Calculated outward shift of the neighbours and maximum shift of a host atom of silicon vacancies

We ran PBEsol calculations in VASP on 10 silicon vacancies and collected their outward shift of the neighbours and maximum shift of a host atom in the table below.

| crystal | crystal structure | defect | mean outward shift of neighbours (Å) | max. shift of a host atom (Å) |
|---|---|---|---|---|
| TaNiSi | half-Heusler | Si vacancy, cell of 23 atoms | 0.1 | 0.117 |
| W2MoSi6 | Fmmm | Si vacancy (next to 3 Mo, 5 Si and 2 W), cell of 26 atoms | 0.0 | 0.125 |
| TiTaSi4 | Amm2 | Si vacancy (site 2 of 4), cell of 29 atoms | -0.1 | 0.273 |
| TiSi2 | Fddd | Si vacancy, cell of 35 atoms | 0.0 | 0.108 |
| Si2GeSnO8 | Cmmm | Si vacancy, cell of 23 atoms | 0.2 | 0.291 |
| Si7Ge | R3m | Si vacancy (site 5 of 7), cell of 31 atoms | 0.2 | 0.816 |
| SiC | R3m | Si vacancy (site 1 of 5), cell of 39 atoms | 0.3 | 0.322 |
| WMoSiC | P3m1 | Si vacancy, cell of 35 atoms | 0.0 | 0.112 |
| Mg2Si | antifluorite | Si vacancy, cell of 47 atoms | 0.0 | 0.015 |
| Si5SnC6 | P3m1 | Si vacancy (site 4 of 5), cell of 47 atoms | 0.2 | 0.367 |

Crystals with a larger outward shift of the neighbours tend to have a larger maximum shift of a host atom as well, though this is a tendency and not a strict rule. Take the Si vacancy in TiSi2 (outward shift of the neighbours 0.0 Å, maximum shift of a host atom 0.108 Å) and the Si vacancy in TiTaSi4 (outward shift of the neighbours -0.1 Å, maximum shift of a host atom 0.273 Å). The first has the larger outward shift of the neighbours, but its maximum shift of a host atom is smaller, which goes against the trend. The Si vacancy in SiC and the Si vacancy in Si7Ge likewise do not follow the tendency. Although the Si vacancy in SiC has the larger outward shift of the neighbours of the two (0.3 Å versus 0.2 Å), the Si vacancy in SiC has a smaller maximum shift of a host atom, with 0.322 Å versus 0.816 Å for the Si vacancy in Si7Ge. No crystal in the table has a maximum shift of a host atom above that of the Si vacancy in Si7Ge (0.816 Å) or below that of the Si vacancy in Mg2Si (0.015 Å).